### Crystals that contain niobium, with calculated quasiparticle mass enhancement and maximum lasting d-shell moment

For 8 crystals that contain niobium, the quasiparticle mass enhancement and maximum lasting d-shell moment given here were computed at the PBEsol+DMFT level using w2dynamics. The crystal structures used here had previously been relaxed with r2SCAN+D3(BJ). The DMFT results are for the paramagnetic state at 600 K. Unlike the other columns, the mean atomic mass is obtained from the formula rather than from the calculations.

| crystal | mean atomic mass (u) | mass enhancement | max. lasting moment of a d shell (μB) |
|---|---|---|---|
| TaNbS4 (Pm) | 67.0 | 1.09 | 0.25 |
| TaNbS4 (C2/m) | 67.0 | 1.09 | 0.24 |
| TaNbS4 (P-6m2) | 67.0 | 1.10 | 0.26 |
| NbS2 (CdI2 type) | 52.3 | 1.12 | 0.15 |
| Nb2S3O (Pm) | 49.7 | 1.12 | 0.19 |
| Hf2NbTe6 (P-31m) | 135.1 | 1.18 | 0.41 |
| NbO2 (Cm) | 41.6 | 1.18 | 0.20 |
| NbS2 (Cmcm) | 52.3 | 1.18 | 0.26 |

A higher mean atomic mass usually goes with a larger maximum lasting d-shell moment in this table. The trend does not hold for TaNbS4 (C2/m) and NbS2 (Cmcm). Although the mean atomic mass of TaNbS4 (C2/m) is higher (67.0 u compared with 52.3 u), its maximum lasting d-shell moment of 0.24 μB is smaller than the 0.26 μB of NbS2 (Cmcm). Of all entries, Hf2NbTe6 shows the largest maximum lasting d-shell moment (0.41 μB). At the other end stands NbS2 (CdI2 type), with 0.15 μB.